# Crystals that contain germanium compared by density of states near the Fermi level and Fermi velocity

This table gives calculated values of the density of states near the Fermi level and Fermi velocity for 9 crystals that contain germanium, obtained with r2SCAN in VASP 6.6.1. The structures used here come from an earlier relaxation with PBEsol. The mean atomic mass is obtained from the formula alone and is not an outcome of the calculations.

```
crystal   structure  mean atomic mass (u)  DOS within 0.2 eV of the Fermi level (states/eV per atom)  mean Fermi velocity (×10⁵ m/s)
GeSnCS          R3m                  58.9                                                       0.25                            7.41
SiGe2C          R3m                  46.3                                                       0.25                            8.76
NiPdSiGe       Pmm2                  66.5                                                       0.27                            6.58
GeSn2C         Pmm2                  80.5                                                       0.28                            7.98
VGe2Pb       P4/mmm                 100.9                                                       0.46                            5.04
Ti2SiGe        P2/m                  49.1                                                       0.49                            3.68
NiGe           R-3m                  65.7                                                       0.61                            4.45
VGe2Sb          R3m                  79.5                                                       0.70                            2.55
V2GeSn         Pmmm                  73.3                                                       0.77                            3.77
```

Of the crystals in the table, 3 contain carbon. Their mean density of states near the Fermi level is 0.26 states/eV per atom, against 0.55 states/eV per atom for the remaining crystals. Crystals with a higher Fermi velocity tend to have a lower density of states near the Fermi level. GeSn2C and GeSnCS run against this tendency. Although the Fermi velocity of GeSn2C is higher, 7.98 ×10⁵ m/s as against 7.41 ×10⁵ m/s, its density of states near the Fermi level (0.28 states/eV per atom) is higher than that of GeSnCS (0.25 states/eV per atom).